The net spin moment per atom and mean nearest-neighbour distance of 6 crystals with the half-Heusler structure in this table come from LDA calculations in VASP.

```
crystal  net moment per atom (μB)  mean nearest-neighbour distance (Å)
ErNiSb                        0.9                               2.6834
NiMoSi                        0.3                               2.3830
DyNiSb                        1.7                               2.6885
CoNiSi                        0.2                               2.2678
TbNiSb                        2.0                               2.6927
VNiSi                         0.2                               2.3286
```

Crystals with a larger mean nearest-neighbour distance mostly have a larger net spin moment per atom as well. Mean nearest-neighbour distance ranges from 2.2678 Å for CoNiSi to 2.6927 Å for TbNiSb.